Volume per atom, reflectance at 589 nm and effective electron mass of crystals that contain magnesium

We calculated the volume per atom, reflectance at 589 nm and effective electron mass of 12 crystals that contain magnesium with r2SCAN, using VASP. The results are summarized in the table.

```
crystal            volume per atom (Å³)  reflectance at 589 nm (%)  electron mass (mₑ)
MgPbP2 (I-42d)                    26.41                       36.7               0.099
CaMg2SbN (P4/mmm)                 18.60                       32.0               0.103
Mg2Zn3TeS4 (R3m)                  22.55                       17.7               0.209
MgAs3P (Pc)                       22.49                       36.1               0.335
MgAs2P2 (P2_1/c)                  21.59                       34.0               0.376
MgSiO3 (Cmcm)                      8.10                        7.6               0.393
Mg2PN3 (Cmc2_1)                   10.72                       11.5               0.399
Mg2AsP7 (P1)                      20.09                       32.2               0.421
Mg4ZnCdO6 (P-3m1)                  9.97                       10.0               0.452
Mg4ZnHgO6 (P-3m1)                 10.16                       16.9               0.531
MgBe3Ge4P8 (C2)                   18.60                       32.2               0.555
Mg4ZnSnO6 (P-3m1)                 10.32                        9.3               0.640
```

Among these crystals, MgPbP2 has the highest reflectance at 589 nm (36.7 %) and MgSiO3 the lowest (7.6 %). Crystals with a larger volume per atom tend to have a higher reflectance at 589 nm as well. The trend does not hold for Mg2Zn3TeS4 and Mg2AsP7. Although Mg2Zn3TeS4 has a larger volume per atom (22.55 Å³ versus 20.09 Å³), its reflectance at 589 nm is lower, at 17.7 % compared with 32.2 %. For Mg2Zn3TeS4 and MgAs3P, the volume per atom is almost the same (22.55 Å³ against 22.49 Å³), whereas the reflectance at 589 nm differs clearly (17.7 % against 36.1 %). The 4 crystals that contain oxygen have a mean reflectance at 589 nm of 10.9 %, while the others have a mean of 29.1 %.